## Table of defect formation energy, density of states near the Fermi level and maximum shift of a host atom for point defects in crystals that contain platinum

The table lists defect formation energy, density of states near the Fermi level and maximum shift of a host atom for 6 point defects in crystals that contain platinum, calculated with PBE in VASP.

```
crystal    crystal structure                                                                      defect  defect formation energy (eV)  DOS within 0.4 eV of the Fermi level (states/eV per atom)  max. shift of a host atom (Å)
PdPtSi2               Pmc2_1  Si-on-Pd antisite, −2% biaxial strain in the (001) plane, cell of 32 atoms                         2.952                                                        0.3                            0.2
Sc2Pt3Si2               Pbam                                         Pt-on-Si antisite, cell of 28 atoms                         1.868                                                        0.4                            0.4
PdPtBiSb                P3m1                                                Sb vacancy, cell of 35 atoms                         1.487                                                        0.5                            0.3
LiPdPt6               P4/mmm                        Pt vacancy (next to 4 Pd and 8 Pt), cell of 31 atoms                         1.304                                                        1.1                            0.1
CuPt                  P4/mmm                                            H interstitial, cell of 25 atoms                         0.434                                                        0.7                            0.1
SrPt2            cubic Laves                                            O interstitial, cell of 25 atoms                        -0.369                                                        0.5                            0.4
```

At 2.952 eV, the defect formation energy of the Si-on-Pd antisite in PdPtSi2 is the highest defect formation energy in the table. At -0.369 eV, that of the O interstitial in SrPt2 is the lowest defect formation energy. As the density of states near the Fermi level rises, the defect formation energy mostly falls.

The trend does not hold for the Pt vacancy in LiPdPt6 and the O interstitial in SrPt2. The Pt vacancy in LiPdPt6 has the higher density of states near the Fermi level, 1.1 states/eV per atom against 0.5 states/eV per atom, but its defect formation energy is higher, 1.304 eV against -0.369 eV. For the 3 crystals that contain palladium, the defect formation energy averages 1.914 eV. The remaining crystals average 0.644 eV. Defect energies are for neutral defects, with atoms exchanged with the pure elements.